Using VASP 6.6.1 with PBE, the formation energy and lattice parameter a were calculated for 6 crystals of space group P2_1 that contain iridium. The table below shows what came out. Unlike the other columns, the mean atomic mass needs no calculation of this kind. We can work it out from the formula alone.

```
crystal   formation energy (eV/atom)  mean atomic mass (u)  a (Å)
CoIrSiGe                      -0.360                 87.97  4.705
PdIrGe2                       -0.233                110.97  4.960
CoIrSi2                       -0.570                 76.83  4.599
Ir2SiGe                       -0.343                121.29  4.850
CdAgIrSn                      -0.008                132.80  5.218
LaCrIr                        -0.162                127.71  6.502
```

The crystal with the largest lattice parameter a is LaCrIr (6.502 Å), and the one with the smallest lattice parameter a is CoIrSi2 (4.599 Å). In this table, a larger lattice parameter a mostly comes with a higher formation energy. We should read this as a tendency, since not every pair of crystals follows it. We can see an exception when we compare LaCrIr with CdAgIrSn. LaCrIr has the larger lattice parameter a (6.502 Å against 5.218 Å), and yet its formation energy of -0.162 eV/atom is lower than the -0.008 eV/atom of CdAgIrSn. It helps to compare groups. Among the 3 crystals that contain silicon, the lattice parameter a averages 4.718 Å, whereas the remaining crystals average 5.560 Å.